# Films that contain selenium: electron affinity, ionisation energy and band gap

This page collects electron affinity, ionisation energy and band gap for 14 films that contain selenium. All values come from HSE06@PBE calculations in GPAW 26.7.0. The crystal structures used here are relaxed beforehand with PBEsol.

| crystal | crystal structure | film | electron affinity (eV) | ionisation energy (eV) | band gap (eV) |
|---|---|---|---|---|---|
| Hg3SeS2(110) | – | 12 Å, Se at the surface | 4.763 | 5.80 | 1.0 |
| Ge3Sn3Te3SeS2(010) | Cm | 12.4 Å | 3.807 | 4.87 | 1.1 |
| PbSe(001) | – | 9 Å, Pb at the surface | 3.503 | 4.64 | 1.1 |
| Hf3Sn3Se4O8(010) | – | 7 Å, Se at the surface | 4.852 | 6.27 | 1.4 |
| Ga2SeS(100) | Pmn2_1 | 3.7 Å | 4.436 | 6.24 | 1.8 |
| Ag2Se(100) | Cmcm | 6.9 Å | 3.898 | 5.82 | 1.9 |
| ZnCdSeS(11-20) | R3m | 12.0 Å | 3.903 | 6.25 | 2.4 |
| Rb2Se(111) | antifluorite | 9.2 Å | 1.154 | 3.71 | 2.6 |
| CsInSe3(010) | P2_1/c | 11.8 Å | 2.739 | 5.30 | 2.6 |
| CdPbSeS(11-20) | R3m | 6.1 Å | 2.905 | 5.64 | 2.7 |
| LiInSe2(110) | I-42d | 6.3 Å | 3.630 | 6.37 | 2.7 |
| ZnCdSe2(11-20) | R3m | 4.1 Å | 3.392 | 6.40 | 3.0 |
| LiGaSeS(100) | Pmn2_1 | 3.9 Å | 3.270 | 6.65 | 3.4 |
| BaSeO3(010) | P2_1/m | 11.3 Å | 2.209 | 7.13 | 4.9 |

The electron affinity ranges from 1.154 eV for Rb2Se(111) to 4.852 eV for Hf3Sn3Se4O8(010). As a rule, where the band gap is larger, the electron affinity is smaller. The tendency does not hold for ZnCdSeS(11-20) and PbSe(001). With 2.4 eV against 1.1 eV, ZnCdSeS(11-20) has the larger band gap, yet its electron affinity (3.903 eV) is larger than that of PbSe(001) (3.503 eV).